The densities of states near the Fermi level of crystals that contain silver from calculation

For 7 crystals that contain silver, the table gives the densities of states near the Fermi level as calculated with PBE+D3(BJ) in CP2K. The calculations use structures previously relaxed with PBEsol. The mean atomic mass follows from the formula and is not a calculated result.

```
crystal    structure  mean atomic mass (u)  DOS within 0.2 eV of the Fermi level (states/eV per atom)
Ag3Sb           Pmmn                111.34                                                      0.214
Cu3Ag3Sn2         Pm                 93.96                                                      0.251
Ag3Sb           Pmm2                111.34                                                      0.276
NaAg4Sb2        R-3m                 99.71                                                      0.284
LiCdAg2       P4/mmm                 83.77                                                      0.301
SrAl2Ag       P4/mmm                 62.36                                                      0.311
SrZn2Ag       P4/mmm                 81.56                                                      0.528
```

The density of states near the Fermi level is highest for SrZn2Ag (0.528 states/eV per atom) and lowest for Ag3Sb (Pmmn) (0.214 states/eV per atom). Crystals with a higher mean atomic mass tend to have a lower density of states near the Fermi level. Compared with Cu3Ag3Sn2, Ag3Sb (Pmm2) has the higher mean atomic mass (111.34 u against 93.96 u), yet its density of states near the Fermi level is higher, at 0.276 states/eV per atom against 0.251 states/eV per atom. The 3 crystals that contain antimony have a mean density of states near the Fermi level of 0.258 states/eV per atom, the others one of 0.348 states/eV per atom.